I calculated the band gap and formation energy of 11 crystals of space group I4mm that contain tin with PBE, using Quantum ESPRESSO, and collected the results in the table below. The column with the mean atomic mass comes from the formulas, not from the calculations.

```
crystal,band gap (eV),mean atomic mass (u),formation energy (eV/atom)
BaTi2SnO6,1.6,44.8,-2.706
WSnO5,2.0,54.6,-1.695
ZnSn2PbO4,1.4,71.7,-1.205
SnPb4SeS4,0.4,115.5,-0.525
SnPb2TeS2,0.7,120.8,-0.418
Sn2Pb3Te3Se2,0.2,140.0,-0.398
Ir5Sn7,0.0,149.3,-0.220
WSnS5,0.0,66.1,-0.080
InAuSn,0.0,143.5,-0.064
SnP,0.0,74.8,-0.022
In5Sn7,0.0,117.1,0.101
```

Crystals with a higher formation energy mostly have a smaller band gap. Against this tendency, the band gap of WSnO5 (2.0 eV) is larger than that of BaTi2SnO6 (1.6 eV), although WSnO5 has a higher formation energy (-1.695 eV/atom against -2.706 eV/atom). I split the table into the 3 crystals that contain oxygen and the others. The mean band gap is 1.7 eV for the first group and 0.2 eV for the second.